Listed below are the distance to the site's neighbours, change in volume per atom and substitution energy of 6 point defects in crystals that contain aluminium. All values were obtained from r2SCAN+D3(BJ) calculations in VASP.

| crystal | crystal structure | defect | mean distance to neighbours (Å) | change in volume (%) | substitution energy (eV) |
|---|---|---|---|---|---|
| AlSe | P-6m2 | S-doped, cell of 32 atoms | 2.332 | −0.84 | −0.428 |
| Al4Se3S | P3m1 | Cd-doped, cell of 32 atoms | 2.615 | 0.42 | 1.557 |
| ScAlSe3 | P3m1 | Pb-doped, cell of 35 atoms | 2.827 | 3.20 | 2.240 |
| Mg2Al2Se5 | P-3m1 | Sn-doped, cell of 36 atoms | 2.668 | 2.10 | 2.392 |
| Al8Se7S | Pm | Sb-doped, cell of 32 atoms | 2.624 | 0.97 | 3.040 |
| AlClO | Pmmn | N-doped, cell of 24 atoms | 1.956 | 0.94 | 5.548 |

The largest change in volume per atom in the table is found for Pb-doped ScAlSe3, with 3.20 %. The smallest change in volume per atom is that of S-doped AlSe, with −0.84 %. For most pairs of crystals in the table, the one with the larger distance to the site's neighbours also has the larger change in volume per atom. An exception is S-doped AlSe: its distance to the site's neighbours is larger than that of N-doped AlClO (2.332 Å against 1.956 Å), yet its change in volume per atom is smaller (−0.84 % against 0.94 %).